We run Quantum ESPRESSO 7.5 with PBE+D3(BJ) on 8 sheets that contain tin and report their calculated minimum direct gap and mean nearest-neighbour distance in the table.

| crystal | form | minimum direct gap (eV) | mean nearest-neighbour distance (Å) |
|---|---|---|---|
| SnBiSbSe4 | single layer | 0.81 | 2.88 |
| SnBiSbTe4 | single layer | 0.83 | 3.07 |
| SnBiSbS4 | single layer | 0.89 | 2.77 |
| SnSe2 | parallel, Se over Se | 1.01 | 2.73 |
| Sn4SeS7 | single layer | 1.39 | 2.60 |
| SnS2 | parallel, S over Sn | 1.57 | 2.58 |
| SnPbO2 | 3 layers | 1.67 | 2.28 |
| BaSnF4 | 2 layers | 3.44 | 2.35 |

BaSnF4 shows the largest minimum direct gap in the table (3.44 eV), while SnBiSbSe4 shows the smallest (0.81 eV). Crystals with a larger minimum direct gap mostly have a smaller mean nearest-neighbour distance. SnBiSbTe4 and SnBiSbSe4 run against this tendency: SnBiSbTe4 has the larger minimum direct gap of the two (0.83 eV against 0.81 eV), yet its mean nearest-neighbour distance, 3.07 Å, is larger than that of SnBiSbSe4, 2.88 Å.